Crystals that contain cadmium: transverse speed of sound and density

The transverse speed of sound and density below were calculated for 14 crystals that contain cadmium with PET-OMat-S, using UPET.

| crystal | structure | transverse speed of sound (km/s) | density (g/cm³) |
|---|---|---|---|
| CrCdSe2 | R3m | 1.182 | 5.0 |
| CdAg2Au | P3m1 | 1.357 | 11.7 |
| Cd6HgTe7 | R3m | 1.488 | 5.8 |
| ZnCd2Hg3Te3S3 | Cm | 1.555 | 6.2 |
| MgCd4Te4Se | R3m | 1.586 | 5.1 |
| MnCdSe2 | R3m | 1.622 | 4.9 |
| CdSnAsP | R3m | 1.669 | 5.0 |
| LiCdN | half-Heusler | 1.856 | 5.7 |
| Cd3SeS2 | P3m1 | 1.860 | 4.9 |
| Y2CdSe4 | spinel | 1.904 | 4.9 |
| Zn4CdTe4Se | Imm2 | 1.922 | 5.4 |
| Zn2Cd9HgS12 | Cm | 1.994 | 4.8 |
| MgCd4SeS4 | R3m | 1.995 | 4.3 |
| In2CdS4 | spinel | 2.156 | 4.7 |

Density ranges from 4.3 g/cm³ for MgCd4SeS4 to 11.7 g/cm³ for CdAg2Au. The transverse speed of sound is mostly lower where the density is higher. Against this tendency, the density of Zn4CdTe4Se exceeds that of MnCdSe2 (5.4 g/cm³ against 4.9 g/cm³), while its transverse speed of sound is higher: 1.922 km/s against 1.622 km/s.